# Crystals of four elements: computed densities of states near the Fermi level

Calculations with PBE, carried out in VASP, give the densities of states near the Fermi level of the 8 crystals of four elements listed below. The crystal structures had been relaxed beforehand with LDA. The mean atomic mass follows from the chemical formula alone and is not a result of the calculations.

| crystal | mean atomic mass (u) | DOS within 0.2 eV of the Fermi level (states/eV per atom) |
|---|---|---|
| LiZrSiP (P4/nmm) | 39 | 0.177 |
| CaZnBeGe2 (P4/nmm) | 52 | 0.176 |
| LaFeAsSe (P4/nmm) | 87 | 0.613 |
| RuMoSi3Ge (P4mm) | 59 | 0.460 |
| La2AlRuO6 (Fm-3m) | 50 | 0.425 |
| La2RuSbO6 (Fm-3m) | 60 | 0.247 |
| LaFeAsO (P4/nmm) | 71 | 0.460 |
| LaFeAsS (P4/nmm) | 75 | 0.447 |

Of all the entries, LaFeAsSe reaches the highest density of states near the Fermi level and CaZnBeGe2 the lowest density of states near the Fermi level, at 0.613 states/eV per atom and 0.176 states/eV per atom respectively. In most cases, a crystal with a higher density of states near the Fermi level also has a higher mean atomic mass. An exception to the tendency is found in RuMoSi3Ge and LaFeAsS, where the density of states near the Fermi level is higher for RuMoSi3Ge (0.460 states/eV per atom versus 0.447 states/eV per atom) while the mean atomic mass of RuMoSi3Ge is lower (59 u versus 75 u). No single direction holds for the density of states near the Fermi level along LaFeAsO 0.460 states/eV per atom, LaFeAsS 0.447 states/eV per atom, LaFeAsSe 0.613 states/eV per atom, although only one element changes down its group.